Computed values of maximum atomic spin moment and volume per atom for crystals of space group Fd-3m

The following table gives the calculated maximum atomic spin moment and volume per atom of 7 crystals of space group Fd-3m. The calculations were carried out with PBE in VASP 6.6.1. Unlike the other quantities, the mean atomic mass follows from the formula and is not a calculated result. The densities from PBE are usually slightly too low, because the volumes it gives are usually slightly larger than measured.

<table>
<tr><th>crystal</th><th>max. spin moment of an atom (μB)</th><th>volume per atom (Å³)</th><th>mean atomic mass (u)</th></tr>
<tr><td>V4Co2B</td><td>0.39</td><td>11.8</td><td>47.5</td></tr>
<tr><td>Fe3Mo3C</td><td>1.02</td><td>12.0</td><td>66.8</td></tr>
<tr><td>Ti3Al2CoC</td><td>0.00</td><td>13.3</td><td>38.4</td></tr>
<tr><td>Ta3Fe2IrC</td><td>0.00</td><td>13.5</td><td>122.7</td></tr>
<tr><td>Zr4Mn2C</td><td>2.38</td><td>17.1</td><td>69.5</td></tr>
<tr><td>Zr3NbNi2</td><td>0.00</td><td>18.0</td><td>80.7</td></tr>
<tr><td>Na8VBi4</td><td>1.55</td><td>32.1</td><td>82.4</td></tr>
</table>

As a rule, though not without exceptions, the crystals with the higher mean atomic masses are also those with the larger volumes per atom. Comparison of Ta3Fe2IrC with Zr3NbNi2 shows a departure from this pattern. The mean atomic mass of Ta3Fe2IrC is higher (122.7 u compared with 80.7 u), whereas its volume per atom is smaller (13.5 Å³ compared with 18.0 Å³). Of the crystals listed, 4 contain carbon. Their mean volume per atom is 14.0 Å³, against 20.6 Å³ for the others. The largest volume per atom in the table is found for Na8VBi4 (32.1 Å³), and the smallest volume per atom for V4Co2B (11.8 Å³).